Films with (010) faces: electron affinity and band gap

Below are the electron affinity and band gap of 8 films with (010) faces. All values come from PBE calculations run in GPAW. All calculations start from structures relaxed with PBEsol.

| crystal | crystal structure | film | electron affinity (eV) | band gap (eV) |
|---|---|---|---|---|
| PtI2(010) | P2_1/c | 12.8 Å | 4.990 | 0.467 |
| Al2GaInP4(010) | Cm | 5.9 Å | 4.969 | 0.542 |
| ZnSiS3(010) | Cc | 16.7 Å | 4.115 | 1.713 |
| SnS(010) | Pnma | 8.0 Å | 3.986 | 1.107 |
| Si5Sn(010) | Imm2 | 11.9 Å, H-capped | 3.705 | 0.599 |
| GaAlN2(010) | Cm | 7.9 Å | 3.489 | 2.263 |
| Sb2Te2Se(010) | C2/m | 4.2 Å | 3.248 | 1.261 |
| ZrHfO4(010) | Pmmn | 5.4 Å | 2.129 | 2.486 |

Crystals with a larger electron affinity tend to have a smaller band gap, though not in every case. For ZnSiS3(010) against Si5Sn(010) it works the other way: the larger electron affinity belongs to ZnSiS3(010) (4.115 eV against 3.705 eV), but the band gap of ZnSiS3(010) is larger (1.713 eV against 0.599 eV).